Crystals of space group P4_2/nmc, calculated effective electron mass and density

For 8 crystals of space group P4_2/nmc we calculated the effective electron mass and density with PBE in VASP. The values are set out in the following table. The mean atomic mass is not a calculated result: it follows directly from the chemical formula.

```
crystal	mean atomic mass (u)	electron mass (mₑ)	density (g/cm³)
HfO2	70	0.861	10.38
Zn3P2	52	0.146	4.55
SnO2	50	0.135	7.01
ZrO2	41	0.812	5.91
Li6HgO4	28	0.543	4.45
TiO2	27	0.767	4.33
Li6CdO4	20	0.532	3.26
Li6ZnO4	16	0.576	2.81
```

- The data suggest that the density is generally higher for crystals with a higher mean atomic mass.
- Zn3P2 and SnO2 are an exception: the mean atomic mass of Zn3P2 is higher (52 u against 50 u), but its density of 4.55 g/cm³ is lower than that of SnO2 (7.01 g/cm³).
- The lower density of Zn3P2 follows from the space its atoms occupy. Its volume per atom is 18.841 Å³, against 11.905 Å³ for SnO2, which outweighs the higher mean atomic mass.
- HfO2 shows the highest density in the table, at 10.38 g/cm³, whilst Li6ZnO4 shows the lowest, at 2.81 g/cm³.
- Averaged over the 3 crystals that contain lithium, the density is 3.51 g/cm³. For the others the mean is 6.44 g/cm³.
- Down one group of the periodic table, the density climbs step by step: TiO2 4.33 g/cm³, ZrO2 5.91 g/cm³, HfO2 10.38 g/cm³.

PBE typically overestimates volumes slightly, which leaves densities slightly underestimated.